Minimum optical phonon frequency, minimum direct gap and volume per atom across crystals that contain oxygen

So we have 9 crystals that contain oxygen. For each, the table shows the minimum optical phonon frequency, minimum direct gap and volume per atom, calculated with PBEsol. The code was the unnamed code.

```
crystal	structure	min. optical phonon at Γ (cm⁻¹)	minimum direct gap (eV)	volume per atom (Å³)
AlFeO3	R32	209	0.786	9.291
Al3Si5N9O	Pbcm	-275	1.622	10.239
ZnAlGaO4	R3m	104	1.900	10.318
PbZrO3	Imma	-58	2.176	13.948
Ca2SnO4	Imma	110	2.574	14.525
VTlO3	Pbcm	22	2.788	16.308
LaSc2BiO6	R3	95	2.979	13.320
SiO2	Fd-3m	-85	5.492	17.090
SiO2	Pna2_1	95	5.716	15.058
```

For the volume per atom, the two ends are SiO2 (Fd-3m) at 17.090 Å³ and AlFeO3 at 9.291 Å³. Now compare the volume per atom with the minimum direct gap. A larger volume per atom mostly comes with a larger minimum direct gap. Here's an exception. The volume per atom of Ca2SnO4, 14.525 Å³, is larger than the 13.320 Å³ of LaSc2BiO6. Even so, the minimum direct gap of Ca2SnO4 is smaller: 2.574 eV, where LaSc2BiO6 has 2.979 eV. Now group them. Crystals that contain aluminium: 3 of them, mean volume per atom 9.949 Å³. All the others: mean volume per atom 15.041 Å³.

A quick word on the phonon table. We write imaginary frequencies as negative numbers. If you see one, the structure is not stable as it stands.